Fluorine vacancies and their gap between filled and empty levels, maximum shift of a host atom and outward shift of the neighbours

The gap between filled and empty levels, maximum shift of a host atom and outward shift of the neighbours shown here for 8 fluorine vacancies were obtained by calculation, with r2SCAN as the method and VASP 6.6.1 as the program.

```
crystal  crystal structure                                     defect  gap between filled and empty levels (eV)  max. shift of a host atom (Å)  mean outward shift of neighbours (Å)
Mg3CdF8               P2/m  F vacancy (site 4 of 4), cell of 23 atoms                                     0.000                           0.68                                  0.21
Sc3C2F               P-3m1                F vacancy, cell of 23 atoms                                     0.157                           0.01                                  0.01
AgAuF4              I4/mcm                F vacancy, cell of 23 atoms                                     0.416                           0.18                                 -0.06
BaSr3F8              Pm-3m                F vacancy, cell of 23 atoms                                     0.801                           0.03                                  0.01
BaClF               P4/nmm                F vacancy, cell of 23 atoms                                     0.909                           0.02                                  0.02
ScF3             ReO3 type                F vacancy, cell of 31 atoms                                     0.983                           0.06                                 -0.04
NaAuF4              I4/mcm                F vacancy, cell of 23 atoms                                     1.294                           0.20                                  0.01
LiF              rock salt                F vacancy, cell of 31 atoms                                     1.902                           0.03                                  0.03
```

The largest gap between filled and empty levels in the table belongs to the F vacancy in LiF, at 1.902 eV, and the smallest to the F vacancy in Mg3CdF8, at 0.000 eV. We see no systematic link between the maximum shift of a host atom and the gap between filled and empty levels among these crystals.